**Volume per atom, minimum direct gap and effective electron mass of crystals that contain germanium: calculated values**

This table holds calculated volume per atom, minimum direct gap and effective electron mass for 7 crystals that contain germanium. The calculations used PBE+rVV10L and were run in VASP 6.6.1.

```
crystal     structure  volume per atom (Å³)  minimum direct gap (eV)  electron mass (mₑ)
GeSn3O8          C2/m                11.743                    0.677               0.170
Zr3GeO8          C2/m                12.128                    2.171               0.613
Hf3GeO8          C2/m                11.853                    2.316               0.518
Ge2CO6             C2                11.331                    3.608               0.513
Si3GeO8          C2/m                 8.383                    3.615               0.418
SiGeO4          F-43m                19.498                    3.786               0.472
ZrHfSiGeO8      I-4m2                11.428                    4.706               1.473
```

The volume per atom is largest for SiGeO4 (19.498 Å³) and smallest for Si3GeO8 (8.383 Å³). Knowing the volume per atom of a crystal in this set says little about its effective electron mass. Ge2CO6 and ZrHfSiGeO8 have nearly the same volume per atom (11.331 Å³ and 11.428 Å³) but clearly different values of the effective electron mass (0.513 mₑ and 1.473 mₑ).